**Computed mean nearest-neighbour distance and density: crystals of two elements**

UPET calculations with PET-MAD-S 1.6 give the mean nearest-neighbour distance and density listed here for 12 crystals of two elements.

| crystal | structure | mean nearest-neighbour distance (Å) | density (g/cm³) |
|---|---|---|---|
| WN | wurtzite | 1.974 | 13.87 |
| GeC | wurtzite | 1.975 | 5.89 |
| Si2Sn | Imm2 | 2.441 | 3.92 |
| SnF2 | fluorite | 2.515 | 5.31 |
| Nb2Se3 | P2_1/m | 2.583 | 6.72 |
| ScP | rock salt | 2.663 | 3.34 |
| Al3Cu | I4/mmm | 2.737 | 4.12 |
| TiGa | P4/mmm | 2.797 | 6.31 |
| SnS | zinc blende | 2.803 | 3.69 |
| Al6Ag | R-3 | 2.818 | 3.99 |
| TiNb | CsCl type | 2.833 | 6.68 |
| PtPb4 | P4/nbm | 2.921 | 12.18 |

Sorting by the density leaves the mean nearest-neighbour distance without a clear pattern. The highest density belongs to WN (13.87 g/cm³), the lowest to ScP (3.34 g/cm³).